### Films with (11-20) faces that contain titanium compared by surface energy and mean nearest-neighbour distance

Below are 15 films with (11-20) faces that contain titanium. For each, surface energy and mean nearest-neighbour distance were computed with PET-OMat-S in UPET.

```
crystal             crystal structure    film  surface energy (J/m²)  mean nearest-neighbour distance (Å)
Ti3NbN4(11-20)                   R-3m   6.0 Å                   2.41                               2.0073
HfTiCN(11-20)                     R3m   9.4 Å                   2.94                               2.0912
ZrTiN2(11-20)                    R-3m   9.3 Å                   2.34                               2.0939
TiMoCS(11-20)                   P-6m2   8.0 Å                   1.64                               2.1523
Ti2AlN(11-20)                P6_3/mmc   4.5 Å                   2.16                               2.1720
TiWPC(11-20)                      R3m   7.8 Å                   1.92                               2.1801
Ti3NbAl2C2(11-20)                P3m1   7.7 Å                   2.36                               2.2335
TiNbInC(11-20)                  P-6m2   4.7 Å                   2.07                               2.2874
Ti2SeS(11-20)                   P-6m2   6.6 Å                   0.89                               2.4159
Ti2Al3Co3(11-20)                  R3m   4.1 Å                   1.44                               2.4439
TiAl2Ni3(11-20)                 P-3m1   6.1 Å                   1.64                               2.4630
Ti3Pt3SiGe2(11-20)               P3m1   4.2 Å                   1.73                               2.4656
HfTiSbP(11-20)                 P6_3mc   9.3 Å                   1.44                               2.5150
TiAs(11-20)                 NiAs type   7.2 Å                   1.23                               2.5214
Ti(11-20)                      P6/mmm  11.3 Å                   1.84                               2.6695
```

The surface energy ranges from 0.89 J/m² for Ti2SeS(11-20) to 2.94 J/m² for HfTiCN(11-20). Surface energy and mean nearest-neighbour distance run in opposite directions, as a rule. A higher surface energy mostly comes with a smaller mean nearest-neighbour distance. Ti(11-20) breaks the tendency. With 1.84 J/m², its surface energy is higher than the 0.89 J/m² of Ti2SeS(11-20). Its mean nearest-neighbour distance of 2.6695 Å is larger than the 2.4159 Å of Ti2SeS(11-20). TiNbInC(11-20) and TiMoCS(11-20) likewise go against the tendency. With 2.07 J/m², TiNbInC(11-20) has the higher surface energy of the two. TiMoCS(11-20) has 1.64 J/m². Yet the mean nearest-neighbour distance of TiNbInC(11-20), 2.2874 Å, is larger than that of TiMoCS(11-20), 2.1523 Å. The crystals that contain nitrogen, 4 of them, have a mean surface energy of 2.46 J/m². For those that do not, it is 1.65 J/m².